We used SIESTA with AM05 to calculate the mean nearest-neighbour distance and lattice parameter b of 9 crystals of space group P-1, and the table summarizes what came out.

```
crystal       mean nearest-neighbour distance (Å)  b (Å)
PdBiSb                                     2.7884   5.52
Sc2AlGaN4                                  2.1151   6.13
K4TiO4                                     2.1915   6.42
V2O5                                       1.6711   6.55
K4PbO4                                     2.3629   6.59
LaB2ClO4                                   1.6708   6.62
LaB2BrO4                                   1.6852   6.65
Y4Al2Si4SnPb                               2.7642   7.27
TiTlAsSe5                                  2.5021   7.35
```

TiTlAsSe5 stands out with the largest lattice parameter b, 7.35 Å, whereas the smallest value, 5.52 Å, is found for PdBiSb. We see no clear connection between the lattice parameter b and the mean nearest-neighbour distance among these crystals. K4PbO4 and LaB2ClO4 have nearly the same lattice parameter b (6.59 Å and 6.62 Å), yet their mean nearest-neighbour distance differs clearly, 2.3629 Å against 1.6708 Å.